## Table of band gap, ionisation energy and electron affinity for sheets that contain selenium

This table collects calculated band gap, ionisation energy and electron affinity for 7 sheets that contain selenium. All values come from LDA calculations carried out in PySCF 2.15.1. Before these calculations, the structures were relaxed with PBE+D3(BJ).

| crystal | form | band gap (eV) | ionisation energy (eV) | electron affinity (eV) |
|---|---|---|---|---|
| WMoSe4 | single layer | 1.5 | 5.24 | 3.7 |
| MoSe2 | 2 layers | 1.1 | 5.21 | 4.1 |
| BiSbTeSe2 | parallel, Se over Sb | 0.6 | 5.51 | 4.9 |
| HfSe2 | 3 layers | 0.5 | 5.74 | 5.2 |
| BiSbSe3 | parallel, Se over Se | 0.4 | 5.60 | 5.2 |
| Bi2Te2Se | 3 layers | 0.4 | 5.24 | 4.9 |
| GeSn2Se6 | 3 layers | 0.3 | 6.07 | 5.8 |

There is a general tendency for the ionisation energy to be higher in crystals with a larger electron affinity. One exception is MoSe2: its electron affinity of 4.1 eV is larger than the 3.7 eV of WMoSe4, but its ionisation energy, 5.21 eV, is lower than that of WMoSe4, 5.24 eV. Of the crystals listed, GeSn2Se6 has the highest ionisation energy, at 6.07 eV, and MoSe2 the lowest, at 5.21 eV.